### Minimum direct gap and density for a set of crystals that contain arsenic

The values of minimum direct gap and density below were calculated, not measured. They cover 16 crystals that contain arsenic and were obtained with r2SCAN+D3(BJ) in GPAW.

\begin{tabular}{lrr}
\hline
crystal & minimum direct gap (eV) & density (g/cm³) \\
\hline
AsI3 (P6\_3) & 2.245 & 4.594 \\
BAs (zinc blende) & 3.464 & 5.258 \\
AuAsF4 (Cmmm) & 1.455 & 5.939 \\
AlGa2As2P (I-4m2) & 1.859 & 4.405 \\
As2S3 (P2\_1/c) & 2.351 & 3.497 \\
WAsBr (P6\_3mc) & 1.155 & 8.999 \\
SbAsI3Cl3 (P3) & 3.013 & 3.797 \\
Ba2AuAs (Heusler) & 1.062 & 7.209 \\
Na3AsS4 (I-43m) & 1.868 & 2.675 \\
AlAs (zinc blende) & 2.733 & 3.736 \\
Al3SbAs2 (I-4m2) & 1.666 & 3.960 \\
Ga4AsP3 (P-4m2) & 1.842 & 4.449 \\
Li3As (Fm-3m) & 3.281 & 2.870 \\
K2NaAsCl6 (Fm-3m) & 3.573 & 2.425 \\
Ga2SbAs (P-4m2) & 0.386 & 5.501 \\
Ga4As3P (Cm) & 1.238 & 5.049 \\
\hline
\end{tabular}

As a tendency, a higher density goes with a smaller minimum direct gap. The tendency does not hold for BAs and Na3AsS4. BAs has a higher density (5.258 g/cm³ vs. 2.675 g/cm³). Its minimum direct gap is nonetheless larger (3.464 eV vs. 1.868 eV). For the density, K2NaAsCl6 marks the low end of the table and WAsBr the high end.

Whether all of these crystals can be made is not shown by the calculations. Some exist only on paper.